Net spin moment per atom and band gap on the k-point mesh of 8 crystals that contain chromium, from r2SCAN calculations in VASP. Geometries come from a relaxation with PBE+U. Zero stands for any gap under 0.1 eV.

\begin{tabular}{lrrr}
\hline
crystal & structure & net moment per atom (μB) & gap on the k-point mesh (eV) \\
\hline
Cs3CrO3 & P2\_13 & 0.429 & 0.85 \\
LiMnCrF6 & P4\_2nm & 0.889 & 2.13 \\
LiCrFeF6 & C2/c & 0.111 & 0.58 \\
CrInNi2O5 & Cmcm & 0.000 & 0.00 \\
NaCrCu2F7 & C2/c & 0.364 & 0.00 \\
MnCr8Co3O16 & P-4m2 & 0.357 & 1.62 \\
Ca2CrMoO6 & P4/mmm & 0.000 & 0.00 \\
Lu2Cr2O7 & I4\_1/amd & 0.000 & 0.00 \\
\hline
\end{tabular}

On the whole, the larger the band gap on the k-point mesh, the larger the net spin moment per atom. LiCrFeF6 and NaCrCu2F7 go against this. LiCrFeF6 has the larger band gap on the k-point mesh (0.58 eV against 0.00 eV) but a smaller net spin moment per atom (0.111 μB against 0.364 μB).